### Crystals of three elements compared by minimum direct gap and effective hole mass

This table holds minimum direct gap and effective hole mass for 10 crystals of three elements. The values come from PBE calculations in FLEUR MaX-R8.1. The structures were relaxed beforehand with LDA. No calculation enters the mean atomic mass, which follows from the formula.

| crystal | structure | minimum direct gap (eV) | mean atomic mass (u) | hole mass (mₑ) |
|---|---|---|---|---|
| Mg5SeS4 | I4/mmm | 2.76 | 32.87 | 0.5 |
| HfPdSn | half-Heusler | 1.29 | 134.54 | 0.5 |
| FeRuSe4 | P2/m | 0.92 | 78.80 | 0.8 |
| LaScO3 | R-3c | 4.12 | 46.37 | 0.8 |
| LuYO3 | P3m1 | 4.61 | 62.37 | 0.9 |
| YAlO3 | P3m1 | 3.35 | 32.78 | 1.3 |
| YAlO3 | R-3 | 4.92 | 32.78 | 1.7 |
| ZrGeO4 | Cmmm | 1.53 | 37.98 | 1.7 |
| Mg4ZnO5 | Immm | 3.88 | 24.26 | 2.1 |
| ZrTi3O8 | Cmmm | 2.18 | 30.23 | 2.6 |

The effective hole mass tends to be smaller where the mean atomic mass is higher. Compare LuYO3 and Mg5SeS4: the mean atomic mass is 62.37 u against 32.87 u, the effective hole mass 0.9 mₑ against 0.5 mₑ, so LuYO3 combines a higher mean atomic mass with an effective hole mass that is larger.

Averaged over the 7 crystals that contain oxygen, the effective hole mass is 1.6 mₑ. The remaining crystals average 0.6 mₑ. Mg5SeS4 (32.87 u) and YAlO3 (R-3) (32.78 u) nearly match in mean atomic mass. In effective hole mass they differ clearly, 0.5 mₑ against 1.7 mₑ.